This table records the maximum atomic spin moment and gap between filled and empty levels calculated for 17 point defects in crystals that contain lithium. VASP 6.6.1 was used with HSE06 throughout. The crystal structures had been relaxed with PBEsol before these calculations.

\begin{tabular}{lrrrr}
\hline
crystal & crystal structure & defect & max. spin moment of an atom (μB) & gap between filled and empty levels (eV) \\
\hline
Li3Sb & Fm-3m & Sb vacancy, cell of 63 atoms & 0.02 & 0.00 \\
Li6SbAs & R-3m & As vacancy, cell of 31 atoms & 0.02 & 0.00 \\
Li3P & P6\_3/mmc & Cd-doped, +2\% biaxial strain in the (0001) plane, cell of 72 atoms & 0.07 & 0.00 \\
Li3Ag3BrCl5 & P3m1 & Ag vacancy (site 2 of 3), cell of 35 atoms & 0.08 & 0.00 \\
LiO & P-62m & Cl-doped, cell of 36 atoms & 0.09 & 0.00 \\
LiInTe2 & P3m1 & Li vacancy, cell of 35 atoms & 0.16 & 0.25 \\
Li2TaNbO6 & R3 & Li vacancy (site 2 of 2), cell of 39 atoms & 0.16 & 0.00 \\
CsLi2Cl3 & Cmcm & Cd-doped, cell of 24 atoms & 0.30 & 1.26 \\
Li3TaO4 & C2/c & P-doped, cell of 32 atoms & 0.35 & 1.28 \\
Li2SnN2 & P-3m1 & N interstitial, cell of 31 atoms & 0.36 & 1.54 \\
LiInSi2O6 & C2/c & Sb-doped, cell of 40 atoms & 0.37 & 1.88 \\
NaLiAl2Se4 & C222\_1 & F interstitial, cell of 33 atoms & 0.37 & 0.50 \\
K3Li3AsP & R3m & Sn-doped, cell of 32 atoms & 0.41 & 0.60 \\
LiCl & Immm & S-doped, +1.5\% biaxial strain in the (110) plane, cell of 54 atoms & 0.49 & 1.84 \\
Li2AlGaO4 & C222\_1 & 25\% Ti & 0.85 & 1.35 \\
LiCrPBr & P3m1 & Te-doped, cell of 36 atoms & 3.27 & 0.00 \\
Li2AlFeO4 & Pmn2\_1 & Fe-on-Al antisite, cell of 32 atoms & 4.15 & 3.76 \\
\hline
\end{tabular}

In most cases, a larger maximum atomic spin moment went with a larger gap between filled and empty levels. The tendency did not hold for Te-doped LiCrPBr and Cd-doped CsLi2Cl3. Te-doped LiCrPBr had a maximum atomic spin moment of 3.27 μB and a gap between filled and empty levels of 0.00 eV, while Cd-doped CsLi2Cl3 had 0.30 μB and 1.26 eV, so the larger maximum atomic spin moment came with the smaller gap between filled and empty levels. Averaged over the 3 crystals that contain aluminium, the maximum atomic spin moment was 1.79 μB. For the rest it was 0.44 μB.